The values below are calculated, not measured. They give the defect formation energy and density of states near the Fermi level of 8 point defects in crystals that contain aluminium, from PBEsol runs in Quantum ESPRESSO.

```
crystal   crystal structure                                                       defect  defect formation energy (eV)  DOS within 0.4 eV of the Fermi level (states/eV per atom)
AlGa4PN4                R3m                   Ga vacancy (site 1 of 4), cell of 29 atoms                         −0.24                                                      0.074
Al4PN3                 P3m1                    N vacancy (site 1 of 3), cell of 31 atoms                          4.35                                                      0.141
AlInSbN                 R3m                                 In vacancy, cell of 27 atoms                          1.00                                                      0.193
Al2Pt          antifluorite                             C interstitial, cell of 25 atoms                          2.93                                                      0.319
Al5Ag3                 Amm2                   Al vacancy (site 1 of 4), cell of 31 atoms                          0.61                                                      0.335
Ti3TaAl8                 Cm                             H interstitial, cell of 25 atoms                          0.08                                                      0.431
AlFe3N4                 R3m                   Fe vacancy (site 1 of 3), cell of 31 atoms                          2.25                                                      0.530
Ti2AlCu              P4/mmm  Cu-on-Ti antisite (next to 8 Al and 4 Ti), cell of 32 atoms                          0.75                                                      0.987
```

The defect formation energy ranges from −0.24 eV for the Ga vacancy in AlGa4PN4 to 4.35 eV for the N vacancy in Al4PN3. Knowing the density of states near the Fermi level of a crystal here does not tell us much about its defect formation energy.

These are neutral defects. The energies are given for atoms exchanged with the pure elements.